The following data cover 8 crystals of two elements. For each, the table gives the volume per atom and density of states near the Fermi level, calculated with HISS+SOC in the unnamed code.

```json
[
  {"crystal": "AuPb", "structure": "NiAs type", "volume per atom (Å³)": 24.8, "DOS within 0.2 eV of the Fermi level (states/eV per atom)": 0.31},
  {"crystal": "Ta3Pt", "structure": "Pm-3n", "volume per atom (Å³)": 17.1, "DOS within 0.2 eV of the Fermi level (states/eV per atom)": 0.75},
  {"crystal": "AuSi", "structure": "NiAs type", "volume per atom (Å³)": 17.5, "DOS within 0.2 eV of the Fermi level (states/eV per atom)": 0.29},
  {"crystal": "NbV3", "structure": "P4/mmm", "volume per atom (Å³)": 14.2, "DOS within 0.2 eV of the Fermi level (states/eV per atom)": 1.32},
  {"crystal": "V3W", "structure": "P4/mmm", "volume per atom (Å³)": 13.7, "DOS within 0.2 eV of the Fermi level (states/eV per atom)": 0.85},
  {"crystal": "Ta3Rh", "structure": "Pm-3n", "volume per atom (Å³)": 16.8, "DOS within 0.2 eV of the Fermi level (states/eV per atom)": 0.25},
  {"crystal": "TiMo7", "structure": "P4/mmm", "volume per atom (Å³)": 15.3, "DOS within 0.2 eV of the Fermi level (states/eV per atom)": 0.36},
  {"crystal": "V3Mo", "structure": "P4/mmm", "volume per atom (Å³)": 13.5, "DOS within 0.2 eV of the Fermi level (states/eV per atom)": 0.88}
]
```

The density of states near the Fermi level ranges from 0.25 states/eV per atom for Ta3Rh to 1.32 states/eV per atom for NbV3. Broadly, the volume per atom moves against the density of states near the Fermi level: a higher density of states near the Fermi level mostly goes with a smaller volume per atom. AuPb and Ta3Rh show an exception. The density of states near the Fermi level is higher for AuPb (0.31 states/eV per atom, against 0.25 states/eV per atom for Ta3Rh), yet the volume per atom of AuPb is larger: 24.8 Å³ against 16.8 Å³. The 3 crystals that contain vanadium have a mean density of states near the Fermi level of 1.02 states/eV per atom. For the others the mean is 0.39 states/eV per atom.